# Density of states near the Fermi level and work function of films with (11-20) faces

We calculated the density of states near the Fermi level and work function of 7 films with (11-20) faces. The method was PBE+D3(BJ), and the program was VASP 6.6.1. The crystal structures were relaxed beforehand with PBEsol.

```
crystal         crystal structure    film  DOS within 0.2 eV of the Fermi level (states/eV per atom)  work function (eV)
BeGeAs2(11-20)                R3m   5.7 Å                                                      0.275                 5.3
SnGeSiC(11-20)               P3m1   5.6 Å                                                      0.323                 4.9
InSb2P3(11-20)              P-6m2   9.2 Å                                                      0.313                 4.4
Ga13C2(11-20)                R-3m   7.6 Å                                                      0.273                 4.1
MgBi(11-20)               WC type   9.1 Å                                                      0.345                 3.6
SrGaCu2(11-20)               R-3m   6.4 Å                                                      0.634                 3.4
SrLa(11-20)               WC type  11.6 Å                                                      1.911                 2.5
```

The work function is largest for BeGeAs2(11-20) (5.3 eV) and smallest for SrLa(11-20) (2.5 eV). As a rule, the density of states near the Fermi level is lower where the work function is larger. The rule does not always hold. Compare SnGeSiC(11-20) and Ga13C2(11-20): work function 4.9 eV and 4.1 eV, density of states near the Fermi level 0.323 states/eV per atom and 0.273 states/eV per atom. Here the crystal with the larger work function has the higher density of states near the Fermi level, against the trend.